I calculated the maximum zone-centre phonon frequency without LO shift and mean nearest-neighbour distance of 13 crystals that contain cobalt with MACE-MPA-0, running MACE, and set out the values in the table below.

| crystal | max. phonon at Γ, no LO shift (cm⁻¹) | mean nearest-neighbour distance (Å) |
|---|---|---|
| CoNiB2 (Pmn2_1) | 678.48 | 1.96 |
| CaCoO2 (P4/mmm) | 436.62 | 2.10 |
| Co2IrRuSi4 (Pm) | 397.01 | 2.35 |
| Co3PdGe4 (C2/m) | 251.88 | 2.42 |
| AlFeCo2 (P4/mmm) | 306.76 | 2.46 |
| CoPtSeS (P-6m2) | 209.90 | 2.49 |
| Al2CoCu (R3m) | 315.82 | 2.51 |
| Al8CoCu2Pt (C222) | 330.86 | 2.52 |
| Zr2MnCoSe2 (R3m) | 250.13 | 2.53 |
| Co2NiRu (P4/mmm) | 210.90 | 2.55 |
| HfFeCoNi (Pmm2) | 205.17 | 2.59 |
| Co6PbSb (P4/mmm) | 199.57 | 2.61 |
| CoRu5Mo2 (Amm2) | 190.15 | 2.66 |

I find that maximum zone-centre phonon frequency without LO shift and mean nearest-neighbour distance tend to move in opposite directions: where the maximum zone-centre phonon frequency without LO shift is higher, the mean nearest-neighbour distance is usually smaller. A counterexample: Al8CoCu2Pt (maximum zone-centre phonon frequency without LO shift 330.86 cm⁻¹, mean nearest-neighbour distance 2.52 Å) and Co3PdGe4 (maximum zone-centre phonon frequency without LO shift 251.88 cm⁻¹, mean nearest-neighbour distance 2.42 Å). The maximum zone-centre phonon frequency without LO shift of Al8CoCu2Pt is higher, yet its mean nearest-neighbour distance is larger. I find another exception in Zr2MnCoSe2 and CoPtSeS. With a maximum zone-centre phonon frequency without LO shift of 250.13 cm⁻¹, Zr2MnCoSe2 exceeds CoPtSeS (209.90 cm⁻¹), but the mean nearest-neighbour distance of Zr2MnCoSe2, 2.53 Å, is larger than the 2.49 Å found for CoPtSeS. No crystal in the table exceeds CoRu5Mo2 in mean nearest-neighbour distance (2.66 Å), and none falls below CoNiB2 (1.96 Å). These results do not tell us which of the crystals can be made in practice. Several of them exist only as calculated structures.